This entry collects density, mean nearest-neighbour distance and formation energy of 13 crystals of space group I-4m2. We calculated everything with PBE, using VASP. For the mean atomic mass, the formula is all we need, so it isn't a result of the calculations. With PBE, volumes tend to be a little larger than measured, so densities end up a little too low.

```
crystal    mean atomic mass (u)  density (g/cm³)  mean nearest-neighbour distance (Å)  formation energy (eV/atom)
SnBi                        164              8.6                                3.208                        0.05
GeBi2Te4                    143              6.9                                3.062                       -0.06
Hg5TeS4                     126              7.2                                2.636                       -0.11
Ga2GeTe4                    103              6.1                                2.818                       -0.06
BaFeCuAs2                    81              6.3                                2.645                       -0.55
NaFeNiAs2                    57              5.4                                2.499                       -0.32
TaNbO4                       56              7.8                                2.020                       -2.57
Na2LaLuO4                    53              6.0                                2.302                       -2.77
Al2GaP3                      36              2.9                                2.382                       -0.56
Mg2CdO3                      35              4.2                                2.035                       -2.08
ZrTiO4                       34              4.3                                1.999                       -3.23
Al3P2N                       26              2.6                                2.178                       -0.66
KAlH4                        12              1.2                                1.834                       -0.15
```

Mean nearest-neighbour distance and formation energy tend to go up together here: where the mean nearest-neighbour distance is larger, the formation energy is mostly higher as well. Na2LaLuO4 and KAlH4 don't fit this. The mean nearest-neighbour distance of Na2LaLuO4 is larger (2.302 Å vs. 1.834 Å), but its formation energy of -2.77 eV/atom is lower than the -0.15 eV/atom of KAlH4.

SnBi comes out with the highest formation energy, 0.05 eV/atom. The lowest formation energy belongs to ZrTiO4, at -3.23 eV/atom. If we group the 4 crystals that contain oxygen on their own, their formation energy averages -2.66 eV/atom. The others average -0.27 eV/atom.